## Comparison of Fermi velocity and lattice parameter a across crystals of the CsCl type

The table lists the Fermi velocity and lattice parameter a of 7 crystals of the CsCl type, calculated with rSCAN in GPAW 26.7.0. Mean atomic mass is determined by the formula and was not calculated.

\begin{tabular}{lrrr}
\hline
crystal & mean atomic mass (u) & mean Fermi velocity (×10⁵ m/s) & a (Å) \\
\hline
InPd & 110.6 & 11.005 & 3.27 \\
AlPd & 66.7 & 10.473 & 3.05 \\
GaPd & 88.1 & 9.261 & 3.07 \\
AlRh & 64.9 & 5.985 & 2.99 \\
VCr & 51.5 & 4.610 & 2.90 \\
MnSi & 41.5 & 4.226 & 2.78 \\
NiPt & 126.9 & 3.674 & 2.96 \\
\hline
\end{tabular}

InPd shows the highest Fermi velocity of the set, 11.005 ×10⁵ m/s, and NiPt the lowest, 3.674 ×10⁵ m/s. A larger lattice parameter a generally goes with a higher Fermi velocity. GaPd and AlPd depart from this. GaPd has the larger lattice parameter a (3.07 Å against 3.05 Å), yet its Fermi velocity is lower (9.261 ×10⁵ m/s against 10.473 ×10⁵ m/s). The series AlPd 10.473 ×10⁵ m/s, GaPd 9.261 ×10⁵ m/s, InPd 11.005 ×10⁵ m/s shows no steady trend in Fermi velocity down the group.